Calculated volume per atom and density of crystals that contain cobalt

For 13 crystals that contain cobalt, we calculated the volume per atom and density with EAM as implemented in LAMMPS. The mean atomic mass in the table is not a result of the calculations. It follows directly from the chemical formula.

```
crystal      structure  volume per atom (Å³)  density (g/cm³)  mean atomic mass (u)
Al4CoNi         P4/mmm                 14.89              4.2                 37.59
Fe4Co5Ni          Cmmm                 11.30              8.5                 57.67
Fe3Co2Ni3           Pm                 11.21              8.5                 57.69
Fe2Co3Ni3Pd       P31m                 11.65              9.0                 63.44
FeCoNiPd           R3m                 12.30              9.4                 69.97
Co3Ni2Pd2          R3m                 12.37              9.7                 72.43
FeCo2Ni2Pd3         Pm                 12.73             10.0                 76.29
Ti2TaCo8W          R3m                 12.99              9.9                 77.67
CoPd         CsCl type                 13.07             10.5                 82.68
FeCo2Pt         P4/mmm                 11.87             12.9                 92.20
CoNi2Pt           Cmmm                 11.60             13.3                 92.85
Fe2Co3Pt3         P4mm                 12.38             14.6                109.22
FeCo4Pt3        I4/mmm                 12.29             14.8                109.60
```

The largest volume per atom in the table belongs to Al4CoNi, at 14.89 Å³, and the smallest volume per atom to Fe3Co2Ni3, at 11.21 Å³. The volume per atom does not follow the mean atomic mass in any clear way here. The mean volume per atom is 11.97 Å³ among the 8 crystals that contain iron and 12.98 Å³ among the others.